Crystals of space group P4/mmm that contain nitrogen: Debye temperature, elastic constant C44 and maximum zone-centre phonon frequency without LO shift

The table holds calculated Debye temperature, elastic constant C44 and maximum zone-centre phonon frequency without LO shift of 16 crystals of space group P4/mmm that contain nitrogen. Method: PET-OMat-S. Program: UPET 0.3.1.

```
crystal    elastic Debye temperature (K)  C44 (GPa)  max. phonon at Γ, no LO shift (cm⁻¹)
ScAl2GaN4                          879.8     203.49                                   747
Mn2Co2N                            457.6      56.67                                   727
MgHf2IN3                           352.4      30.86                                   684
Li2AgN                             334.4      15.32                                   654
Ti4CN3                             890.2     162.71                                   626
TaMn6PtN2                          418.7      82.14                                   602
ZrTi2NbN4                          698.0     108.07                                   590
TaNbCN                             514.6      95.16                                   556
SrMnNO2                            504.3      55.82                                   554
V2SiN                              537.2      31.95                                   541
ZrHfCN                             582.2     148.50                                   540
HfVN2                              547.0      93.47                                   535
VCrN2                              699.1      80.58                                   512
Zr2TiNbN4                          631.2      94.87                                   508
LaHfN2                             437.3     104.91                                   499
WMoN2                              405.1      57.19                                   393
```

Sorted by elastic constant C44, the crystals show a mostly rising Debye temperature. A crystal with a higher elastic constant C44 usually has a higher Debye temperature. Compare TaMn6PtN2 and V2SiN. For TaMn6PtN2, the elastic constant C44 is 82.14 GPa, for V2SiN it is 31.95 GPa. So the elastic constant C44 of TaMn6PtN2 is higher. But the Debye temperature of TaMn6PtN2, 418.7 K, is lower than that of V2SiN, 537.2 K. The crystals that contain carbon number 3. Their elastic constant C44 is 135.46 GPa on average, against 78.10 GPa for the others.